The table below covers 11 crystals of space group P4/mmm that contain molybdenum. For each one it gives the longitudinal speed of sound, mean nearest-neighbour distance, elastic constant C33 and Debye temperature as I computed them with PET-OMat-S in UPET.

| crystal | longitudinal speed of sound (km/s) | mean nearest-neighbour distance (Å) | C33 (GPa) | elastic Debye temperature (K) |
|---|---|---|---|---|
| Al2RhMo | 6.0 | 2.6627 | 249 | 421 |
| AlRu2Mo3 | 6.0 | 2.7186 | 261 | 416 |
| Mn5Mo3 | 5.2 | 2.5514 | 261 | 364 |
| TiTaMo2 | 4.5 | 2.7673 | 264 | 187 |
| Al5RhWMo | 5.8 | 2.7101 | 283 | 410 |
| NbMoGe4 | 5.8 | 2.7324 | 289 | 466 |
| Ta5Mo3 | 4.5 | 2.7773 | 321 | 256 |
| K2RuMoO6 | 7.6 | 2.1018 | 327 | 639 |
| K2OsMoO6 | 7.1 | 2.1171 | 375 | 591 |
| Ta2WMo3 | 5.1 | 2.7694 | 391 | 328 |
| TiMoCN | 8.0 | 2.1383 | 617 | 646 |

- Ta5Mo3 has the largest mean nearest-neighbour distance in the table at 2.7773 Å, and K2RuMoO6 has the smallest mean nearest-neighbour distance at 2.1018 Å.
- The mean nearest-neighbour distance and the longitudinal speed of sound run against each other fairly well: a larger mean nearest-neighbour distance mostly means a lower longitudinal speed of sound, with some exceptions.
- I'd point to AlRu2Mo3 and Mn5Mo3 as one exception. The mean nearest-neighbour distance is 2.7186 Å for AlRu2Mo3 and 2.5514 Å for Mn5Mo3, while the longitudinal speed of sound is 6.0 km/s for AlRu2Mo3 and 5.2 km/s for Mn5Mo3, so the longitudinal speed of sound of AlRu2Mo3 is higher despite its larger mean nearest-neighbour distance.